# Maximum atomic spin moments across crystals that contain vanadium

For 10 crystals that contain vanadium, the maximum atomic spin moments were calculated with r2SCAN, using VASP. The results are collected in the table that follows. The geometries were not optimised in these calculations but taken from an earlier relaxation with PBE+U. The column for mean atomic mass stands apart from the others, since it is obtained from the formula alone.

```
crystal              mean atomic mass (u)  max. spin moment of an atom (μB)
BaV3Mn4O12 (P1)                     35.09                              4.42
Li4V3Cr5O16 (Cm)                    24.88                              2.92
CaVMn2O7 (Pmmn)                     28.44                              2.67
V2CdS2O10 (Fddd)                    29.23                              1.88
LiVF4 (P2_1/c)                      22.31                              1.88
V4Ni3O6F6 (C2)                      31.04                              1.81
Li2Ti2VO7 (P2_1/m)                  22.71                              1.00
V2Pb2O6F (P1)                       57.39                              0.99
CsBa2V3O10 (P4/mmm)                 45.02                              0.01
NaLiV2O6 (C2/c)                     22.78                              0.00
```

No consistent connection between mean atomic mass and maximum atomic spin moment can be read from these values. The largest maximum atomic spin moment in the table belongs to BaV3Mn4O12 (4.42 μB), the smallest to NaLiV2O6 (0.00 μB).